Calculations with PBEsol in VASP give the density of states near the Fermi level and volume per atom of the 9 crystals of space group Cmmm shown in the table. The column for mean atomic mass reflects the formula alone, not the calculations.

<table>
<tr><th>crystal</th><th>DOS within 0.2 eV of the Fermi level (states/eV per atom)</th><th>volume per atom (Å³)</th><th>mean atomic mass (u)</th></tr>
<tr><td>ZrNiH2</td><td>0.45</td><td>8.659</td><td>38</td></tr>
<tr><td>ZrTi3N4</td><td>0.41</td><td>9.972</td><td>36</td></tr>
<tr><td>Zr2TiNbN4</td><td>0.41</td><td>10.903</td><td>47</td></tr>
<tr><td>Zr3TiN4</td><td>0.39</td><td>11.232</td><td>47</td></tr>
<tr><td>TaMoO4</td><td>0.53</td><td>11.309</td><td>57</td></tr>
<tr><td>NbVS4</td><td>0.65</td><td>18.229</td><td>45</td></tr>
<tr><td>Cd3PbS4</td><td>0.10</td><td>21.133</td><td>84</td></tr>
<tr><td>TiTaSe4</td><td>0.52</td><td>22.355</td><td>91</td></tr>
<tr><td>SrCd2S3</td><td>0.15</td><td>25.225</td><td>68</td></tr>
</table>

Of the crystals listed, SrCd2S3 has the largest volume per atom (25.225 Å³) and ZrNiH2 the smallest volume per atom (8.659 Å³). Crystals with a larger volume per atom generally have a higher mean atomic mass. NbVS4 departs from this: its volume per atom is larger than that of Zr2TiNbN4 (18.229 Å³ against 10.903 Å³), yet its mean atomic mass is lower (45 u against 47 u).